The density of states near the Fermi level, surface energy and work function given below for 6 films with (001) faces were obtained from PBE calculations performed with GPAW.

```
crystal,crystal structure,film,DOS within 0.2 eV of the Fermi level (states/eV per atom),surface energy (J/m²),work function (eV)
CaC2(001),Cmcm,4.8 Å,0.8,1.4,2.4
BaZn2(001),Imma,6.1 Å,0.8,0.6,2.4
LiCoAs(001),P4/nmm,12.3 Å,0.8,0.4,2.9
TaNbW2(001),C2/c,4.6 Å,1.3,2.8,4.5
Co(001),fcc,19.4 Å,1.2,2.5,4.6
Pd2Pt(001),I4/mmm,17.8 Å,2.1,1.5,5.0
```

On the whole, the density of states near the Fermi level tends to be higher where the work function is larger. Co(001) and TaNbW2(001) provide a counterexample. The work function of Co(001) is larger (4.6 eV against 4.5 eV), but the density of states near the Fermi level of Co(001) is lower (1.2 states/eV per atom against 1.3 states/eV per atom).